### Maximum zone-centre phonon frequency without LO shift, band gap and density of crystals of space group C2/c that contain oxygen

In the table, 14 crystals of space group C2/c that contain oxygen are given with their maximum zone-centre phonon frequency without LO shift, band gap and density, which were obtained from PBEsol calculations in the unnamed code.

```
crystal    max. phonon at Γ, no LO shift (cm⁻¹)  band gap (eV)  density (g/cm³)
NaMgAlO3                                 889.02           2.54             2.98
CaMgSi2O6                               1044.23           5.07             3.27
KAgSiO3                                  969.03           1.57             4.39
Ge2SnO6                                  940.79           2.25             4.97
AsO2                                     777.54           2.09             5.66
Sr2ScBiO6                                693.70           1.93             6.37
Sr2ScTaO6                                825.54           3.44             6.39
VAg3O4                                   808.28           0.81             6.50
SbO2                                     756.40           2.26             6.65
ScTaO4                                   804.48           3.73             7.39
LaTaO4                                   784.43           4.01             7.85
BiO2                                     633.28           1.18             9.44
LuBiO4                                   618.73           0.50             9.82
LuTaO4                                   808.23           3.99             9.93
```

The highest density in the table is found for LuTaO4 (9.93 g/cm³), the lowest for NaMgAlO3 (2.98 g/cm³). In general, the density is lower where the maximum zone-centre phonon frequency without LO shift is higher. LuTaO4 and Sr2ScBiO6 go against this. Although the maximum zone-centre phonon frequency without LO shift of LuTaO4 (808.23 cm⁻¹) is higher than that of Sr2ScBiO6 (693.70 cm⁻¹), a higher density is obtained for LuTaO4: 9.93 g/cm³ against 6.37 g/cm³.